## Values of Fermi velocities for crystals of three elements

For 17 crystals of three elements, the table gives the Fermi velocities as calculated with optB88-vdW in SIESTA. Structural relaxation had been carried out separately, with PBEsol. The mean atomic mass is not a result of the calculations but follows from the formula.

```
crystal     structure  mean Fermi velocity (×10⁵ m/s)  mean atomic mass (u)
SrZrBi2          R-3m                           5.525                   149
Ag2AuSn         F-43m                          10.438                   133
CuAuSn2         P-3m1                          11.616                   124
NbWMo            Fmm2                           8.113                   124
PdPtSi          I-4m2                           7.096                   110
CoAg2Sn         F-43m                           4.253                    98
TiPtSi   half-Heusler                           1.879                    90
Ni2AgSn       Heusler                           6.337                    86
TiTaC            P3m1                           2.721                    80
TiAlRu2       Heusler                           3.443                    69
AlHgO2           R-3m                           3.570                    65
TaVC2             R3m                           3.444                    64
CoNiCu           P3m1                           3.042                    60
CoRuSi2        P4/mmm                           4.209                    54
CrCo2Si       Heusler                           1.965                    49
Ti2SiGe         P-6m2                           3.189                    49
TiVC             P3m1                           2.192                    37
```

In the table, the highest Fermi velocity belongs to CuAuSn2 (11.616 ×10⁵ m/s) and the lowest Fermi velocity to TiPtSi (1.879 ×10⁵ m/s). The mean atomic mass and the Fermi velocity tend to increase together across the table. An exception is TiPtSi: its mean atomic mass is higher than that of CoRuSi2 (90 u against 54 u), yet its Fermi velocity is lower (1.879 ×10⁵ m/s against 4.209 ×10⁵ m/s). A mean Fermi velocity of 8.161 ×10⁵ m/s holds for the 4 crystals that contain tin, and one of 3.876 ×10⁵ m/s for the others.